Maximum atomic spin moment and maximum gap near the Fermi level of selected point defects in crystals that contain fluorine

Below are 6 point defects in crystals that contain fluorine with their maximum atomic spin moment and maximum gap near the Fermi level. The values come from LDA calculations in CP2K 2026.2. Structural relaxation had been carried out beforehand with PBEsol.

| crystal | crystal structure | defect | max. spin moment of an atom (μB) | max. gap near the Fermi level (eV) |
|---|---|---|---|---|
| CsRbMnF6 | F-43m | Fe-doped, cell of 36 atoms | 3.31 | 1.3 |
| KNiF3 | cubic perovskite | Tl-doped, cell of 30 atoms | 1.48 | 1.0 |
| TlAgGeF6 | F-43m | V-doped, cell of 36 atoms | 1.03 | 1.4 |
| PH4F | P6_3mc | O-doped, cell of 36 atoms | 0.96 | 5.2 |
| CaF2 | fluorite | Cu interstitial, cell of 25 atoms | 0.42 | 1.8 |
| CsBrF4 | Immm | Cs vacancy, cell of 23 atoms | 0.15 | 3.3 |

There is a general tendency for the maximum gap near the Fermi level to decrease as the maximum atomic spin moment increases. The tendency does not hold for Fe-doped CsRbMnF6 and Tl-doped KNiF3. Although Fe-doped CsRbMnF6 has the larger maximum atomic spin moment of the two (3.31 μB, 1.48 μB), its maximum gap near the Fermi level of 1.3 eV is larger than the 1.0 eV of Tl-doped KNiF3.